Crystals that contain antimony: density and density of states near the Fermi level

Using VASP with PBE, we computed the density and density of states near the Fermi level of 21 crystals that contain antimony. The table summarizes the results. Unlike the other columns, the mean atomic mass follows directly from the formula.

```
crystal          structure  density (g/cm³)  mean atomic mass (u)  DOS within 0.2 eV of the Fermi level (states/eV per atom)
B2SbN                 P3m1             5.34                 39.35                                                      0.249
Na2Ti2Sb2O          I4/mmm             4.59                 57.32                                                      0.535
Sc4Sb2O             I4/mmm             5.15                 62.76                                                      0.680
Ga3InSbP3             Pmm2             4.63                 67.33                                                      0.020
NaSb           zinc blende             2.82                 72.38                                                      2.005
GaB2Sb3               P3m1             5.77                 76.10                                                      0.100
Ga4Sb2AsP              R3m             5.00                 78.54                                                      0.042
Al2InBSb4             P3m1             4.82                 83.33                                                      0.096
Zn2Sb               P4/nmm             6.59                 84.17                                                      0.446
GaInSbAs3             P3m1             5.12                 88.51                                                      0.177
CdCuSb        half-Heusler             7.59                 99.24                                                      0.329
GdFe2Sb2            I4/mmm             8.05                102.49                                                      0.769
PtGeSb2TeSe4            Cm             6.65                106.08                                                      0.446
SrAg4Sb2              R-3m             7.54                108.95                                                      0.145
Ag6SnSb               Pmm2             9.38                110.96                                                      0.250
CdSb                  Pmmm             7.11                117.09                                                      0.517
CdSb           zinc blende             5.56                117.09                                                      0.862
AlIn2AuSb4           P-4m2             5.89                117.58                                                      0.451
Ga3Au3Sb2             Pmm2             9.19                130.45                                                      0.393
GaBBi4Sb2             P3m1             6.90                145.00                                                      0.306
Ba4BiSb               I4mm             5.36                146.68                                                      0.628
```

In this table, density of states near the Fermi level and mean atomic mass show no clear relation. The highest density of states near the Fermi level in the table belongs to NaSb (2.005 states/eV per atom), the lowest to Ga3InSbP3 (0.020 states/eV per atom).